Band gap, effective electron mass and volume per atom of crystals that contain indium

Here 10 crystals that contain indium are set side by side by their band gap, effective electron mass and volume per atom. Every value was computed with PBEsol using VASP 6.6.1.

| crystal | structure | band gap (eV) | electron mass (mₑ) | volume per atom (Å³) |
|---|---|---|---|---|
| Al3InSb3As | Cm | 0.32 | 0.08 | 28.8 |
| YIn4N5 | R-3m | 0.52 | 0.10 | 12.9 |
| ZnIn2Se4 | P-42m | 0.88 | 0.11 | 26.6 |
| ScIn3N4 | P3m1 | 0.56 | 0.11 | 15.1 |
| Al2GaIn5P8 | Fmm2 | 1.23 | 0.11 | 23.3 |
| Zn2Al3InSe8 | C2 | 1.71 | 0.16 | 24.3 |
| Sc2Ga3InN6 | P-3m1 | 1.38 | 0.35 | 10.5 |
| YScAl2In2N6 | P3m1 | 1.39 | 0.51 | 11.2 |
| Mg2AlInP2O10 | P2_1 | 3.80 | 0.54 | 13.2 |
| AlInCu2O4 | Imm2 | 0.99 | 0.54 | 11.8 |

- Broadly speaking, a larger band gap goes hand in hand with a larger effective electron mass in this table.
- Not every crystal follows suit. Although Zn2Al3InSe8 exceeds AlInCu2O4 in band gap, with 1.71 eV against 0.99 eV, its effective electron mass of 0.16 mₑ is smaller than that of AlInCu2O4, which is 0.54 mₑ.
- At one end of the range stands Mg2AlInP2O10, whose band gap of 3.80 eV is the largest here. At the other end is Al3InSb3As, with 0.32 eV.